Crystals of two elements and their density of states near the Fermi level and Fermi velocity

Calculated values of density of states near the Fermi level and Fermi velocity are reported here for 11 crystals of two elements. They were obtained with GPAW 26.7.0 at the WC level. Structural relaxation had been carried out with PBEsol before the present calculations. We note that the mean atomic mass follows from the composition and was not computed.

| crystal | structure | DOS within 0.2 eV of the Fermi level (states/eV per atom) | mean atomic mass (u) | mean Fermi velocity (×10⁵ m/s) |
|---|---|---|---|---|
| MnS | wurtzite | 0.517 | 43 | 1.87 |
| AlFe3 | Fm-3m | 0.899 | 49 | 2.35 |
| VCu2 | Immm | 0.757 | 59 | 2.57 |
| Fe3Rh | Fm-3m | 0.720 | 68 | 2.71 |
| ZrAs | NiAs type | 0.607 | 83 | 4.21 |
| NiSi | Pmmn | 0.275 | 43 | 5.89 |
| TaGe | I-4m2 | 0.563 | 127 | 5.90 |
| SnSe | CsCl type | 0.507 | 99 | 7.62 |
| AlSb | Cmcm | 0.329 | 74 | 8.55 |
| GeSn | I-4m2 | 0.429 | 96 | 12.54 |
| ZnCu | CsCl type | 0.239 | 64 | 13.19 |

The Fermi velocity ranges from 1.87 ×10⁵ m/s for MnS to 13.19 ×10⁵ m/s for ZnCu. Crystals with a higher Fermi velocity generally have a lower density of states near the Fermi level, although the trend is not without exceptions. The trend does not hold for Fe3Rh and MnS. The Fermi velocity is higher for Fe3Rh (2.71 ×10⁵ m/s) than for MnS (1.87 ×10⁵ m/s), but the density of states near the Fermi level of Fe3Rh, 0.720 states/eV per atom, is higher than the 0.517 states/eV per atom of MnS. NiSi (5.89 ×10⁵ m/s) and TaGe (5.90 ×10⁵ m/s) differ little in Fermi velocity. Their densities of states near the Fermi level, 0.275 states/eV per atom and 0.563 states/eV per atom, are however clearly distinct.